In this experiment the band gap and elastic constant C11 of 8 crystals that contain nitrogen were computed with r2SCAN, and VASP was used for all runs. The table collects the results.

```
crystal  structure  band gap (eV)  C11 (GPa)
Sr3SbN       Pm-3m           0.54     109.15
ScIn5N6       P31m           0.99     220.41
GaIn5N6       P31m           0.30     239.68
VN        wurtzite           0.00     307.51
Sc2InN3     I4/mmm           0.95     407.64
VN       NiAs type           0.00     521.77
ZrHfCN      P4/mmm           0.00     521.83
Ti4C3N       Pm-3m           0.00     559.77
```

In most pairs of crystals, the one with the larger band gap has the lower elastic constant C11. Sc2InN3 and GaIn5N6 go against this tendency: Sc2InN3 has the larger band gap (0.95 eV against 0.30 eV), yet its elastic constant C11 is higher, 407.64 GPa against 239.68 GPa.